### Data on crystals that contain fluorine: volume per atom and band gap

The table lists the volume per atom and band gap of 8 crystals that contain fluorine, calculated with revPBE+D3(BJ) in VASP. The mean atomic mass is not a calculated result but follows from the formula.

```
crystal	structure	mean atomic mass (u)	volume per atom (Å³)	band gap (eV)
AgHF2	R-3m	37	14.883	1.848
Zn3CdF8	Pm-3m	38	11.626	3.155
SrCd2F6	P-3m1	47	14.744	3.687
Sr3CdF8	Pm-3m	44	16.040	4.913
SrMg2F6	P-3m1	28	12.387	6.131
NaF	rock salt	21	12.602	6.512
SrCa2F6	P-3m1	31	14.899	7.152
LiHF2	R-3m	11	8.655	8.435
```

A larger band gap is, as a rule, accompanied by a lower mean atomic mass. SrCd2F6 departs from this pattern relative to AgHF2. Its band gap is larger, 3.687 eV against 1.848 eV, while its mean atomic mass is higher, 47 u against 37 u. Of all entries, LiHF2 has the largest band gap (8.435 eV) and AgHF2 the smallest (1.848 eV).